Formation energy, mean nearest-neighbour distance, shear modulus and bulk modulus of crystals that contain arsenic

Here we look at 9 crystals that contain arsenic. For each one, PET-MAD-S 1.6 calculations in UPET 0.3.1 gave the formation energy, mean nearest-neighbour distance, shear modulus and bulk modulus shown in the table. Calculations like these do not tell us whether all of these crystals can be made. Some of them exist only on paper.

| crystal | structure | formation energy (eV/atom) | mean nearest-neighbour distance (Å) | shear modulus (GPa) | bulk modulus (GPa) |
|---|---|---|---|---|---|
| AlGa5As6 | R3 | −0.46 | 2.455 | 40.15 | 66 |
| Al3SbAs2 | Cmc2_1 | −0.47 | 2.501 | 35.55 | 62 |
| ZnCdSn2As4 | I-4 | −0.22 | 2.533 | 26.99 | 56 |
| Al3GaSbAs2P | Amm2 | −0.49 | 2.448 | 37.17 | 65 |
| Ga3In3Sb2As4 | Cm | −0.31 | 2.547 | 28.44 | 53 |
| Al8SbAs3P4 | R3m | −0.59 | 2.411 | 40.52 | 69 |
| MgAuAs | P6_3mc | −0.39 | 2.688 | 15.08 | 77 |
| AlGaIn3Sb4As | Cm | −0.26 | 2.651 | 24.45 | 47 |
| AlIn5As2P4 | Cm | −0.41 | 2.509 | 30.11 | 64 |

The formation energy ranges from −0.59 eV/atom for Al8SbAs3P4 up to −0.22 eV/atom for ZnCdSn2As4. There is a clear tendency in the table. Crystals whose shear modulus is higher usually have a formation energy that is lower. Not every pair follows this. For ZnCdSn2As4 and MgAuAs the shear modulus is 26.99 GPa and 15.08 GPa, and the formation energy is −0.22 eV/atom and −0.39 eV/atom, so ZnCdSn2As4 has the higher shear modulus but the higher formation energy. Mean formation energy: −0.50 eV/atom for the 3 crystals that contain phosphorus, −0.35 eV/atom for all others.